Table of net spin moment per atom and mean nearest-neighbour distance for films with (0001) faces

Below are the net spin moment per atom and mean nearest-neighbour distance for 11 films with (0001) faces. All values were calculated with PBE using VASP.

| crystal | crystal structure | film | net moment per atom (μB) | mean nearest-neighbour distance (Å) |
|---|---|---|---|---|
| V2O3(0001) | R-3c | 7.2 Å | 0.7 | 1.88 |
| Gd2O3(0001) | P-3m1 | 11.9 Å | 2.8 | 2.33 |
| Fe4CoNi2(0001) | R-3m | 5.7 Å | 2.1 | 2.34 |
| Fe2Ni(0001) | P-3m1 | 12.3 Å | 2.0 | 2.41 |
| Co2Cu(0001) | – | 12 Å, Cu at the surface | 1.1 | 2.45 |
| Ni(0001) | hcp | 8.2 Å | 0.6 | 2.47 |
| Co2Rh(0001) | – | 12 Å, Rh at the surface | 1.3 | 2.47 |
| VSi2(0001) | P6_422 | 10.6 Å | 0.2 | 2.48 |
| CoCu2(0001) | P-3m1 | 19.0 Å | 0.5 | 2.52 |
| CoNiRe6(0001) | – | 9 Å, Co at the surface | 0.1 | 2.59 |
| TiNb3Mn2(0001) | – | 11 Å, Ti at the surface | 0.1 | 2.64 |

With almost equal mean nearest-neighbour distance, 2.47 Å for Co2Rh(0001) and 2.48 Å for VSi2(0001), the two crystals still differ clearly in net spin moment per atom, 1.3 μB against 0.2 μB. A larger mean nearest-neighbour distance mostly goes with a smaller net spin moment per atom in this table. Compare Fe2Ni(0001) with V2O3(0001). The mean nearest-neighbour distance of Fe2Ni(0001) is larger (2.41 Å against 1.88 Å), while its net spin moment per atom is larger (2.0 μB against 0.7 μB).